### Electron affinity and band gap of single layers

Here are 8 single layers with their electron affinity and band gap. The values come from r2SCAN calculations run in GPAW. The geometries used here were relaxed with PBEsol first.

```
crystal,electron affinity (eV),band gap (eV)
Zr2TiSnSe3S5,6.0,0.20
ZrSn2Se6,5.5,0.63
HfTiSe2S2,5.5,0.19
ZrHf2S6,5.2,1.47
SnI2,3.6,2.34
Na2SnH6Se6,3.3,2.36
GeO,3.3,2.63
SnS,3.0,1.64
```

Crystals with a larger electron affinity mostly have a smaller band gap, though not in every case. Compare Na2SnH6Se6 and SnS: Na2SnH6Se6 has an electron affinity of 3.3 eV and SnS one of 3.0 eV, so Na2SnH6Se6 has the larger electron affinity. Its band gap is larger, though: 2.36 eV for Na2SnH6Se6, 1.64 eV for SnS. The band gap runs from 0.19 eV for HfTiSe2S2 up to 2.63 eV for GeO.